# Computed values for crystals that contain lanthanum: density, volume per atom and formation energy

The table below gives the density, volume per atom and formation energy of 18 crystals that contain lanthanum, calculated with MACE-MPA-0 in MACE.

```
crystal       structure  density (g/cm³)  volume per atom (Å³)  formation energy (eV/atom)
La2CuAgGe4        P-4m2            6.726                 22.83                      -0.431
La7Pd3           P6_3mc            6.906                 31.06                      -0.526
La2Al4Ag3Pd3       Amm2            7.238                 19.67                      -0.619
La2AgAu4Sn         R-3m           11.363                 23.61                      -0.670
La2TiCuSe6        Fm-3m            6.008                 23.85                      -1.086
La2HfS2N2         P-6m2            6.419                 20.27                      -1.445
LaNbPb2S3O3        Pmm2            5.351                 24.53                      -1.628
LaInPdO4           I4mm            7.324                 13.74                      -1.895
Ba2LaTlCu2O7       Pmm2            7.092                 15.44                      -1.961
LaYIn2O6         P4/mmm            6.403                 14.35                      -2.199
KLaSn2O6           Pmm2            6.147                 13.82                      -2.270
LiLa3Au2O6         C2/m            6.583                 19.20                      -2.537
La4CuPtO8          Cmmm            7.374                 15.15                      -2.771
La2AlRuO6          I4/m            6.977                 11.94                      -2.821
NaLaTi2O6          Pmm2            4.898                 11.99                      -3.194
LaNbO4             P2/c            5.791                 14.14                      -3.271
KLaZr2O6           Amm2            5.141                 14.74                      -3.304
La2YAlO6           C2/m            6.128                 13.27                      -3.471
```

On the whole, a higher formation energy goes with a larger volume per atom. LaInPdO4 is an exception: its formation energy is higher than that of La4CuPtO8 (-1.895 eV/atom against -2.771 eV/atom), yet its volume per atom is smaller (13.74 Å³ against 15.15 Å³). The values of formation energy span the interval between La2YAlO6, with -3.471 eV/atom, and La2CuAgGe4, with -0.431 eV/atom.